This table covers 14 crystals of space group P3m1 that contain selenium. Its columns give the band gap, lattice parameter a and density. The numbers come from PBEsol+D3(BJ) calculations run in GPAW.

```
crystal      band gap (eV)  a (Å)  density (g/cm³)
Ga4TeSeS2            0.163  3.721            4.976
BeCdSeS              1.011  3.743            4.870
ZnCdHgSe3            0.000  4.155            6.658
MgCdSe2              1.392  4.214            4.666
ZnCdSe2              0.731  4.072            5.736
Zn4TeSe3             0.590  4.008            5.668
Ga2SeS               1.012  3.642            4.763
Cd3Te2Se             0.307  4.432            6.046
Hg4TeSe3             0.000  4.361            8.232
Zn3BeSe4             1.801  3.846            5.305
Zn2BeSeS2            2.116  3.698            4.335
Zn2SeS               1.526  3.843            4.986
Zn3HgSe4             0.298  4.003            6.399
Ga8Te2Se3S3          0.489  3.742            5.103
```

- There is a tendency in the table. Crystals with a larger lattice parameter a generally show a higher density. It holds for most crystals, but not necessarily for all.
- Not every crystal follows this trend. Compare MgCdSe2 with Zn3BeSe4. MgCdSe2 has the larger lattice parameter a of the two, 4.214 Å against 3.846 Å. Yet its density is lower, 4.666 g/cm³ against 5.305 g/cm³.
- Which crystal has the largest lattice parameter a? The answer is Cd3Te2Se, with 4.432 Å. The smallest lattice parameter a is found for Ga2SeS, with 3.642 Å.

A measured band gap is usually larger than one calculated with PBEsol+D3(BJ).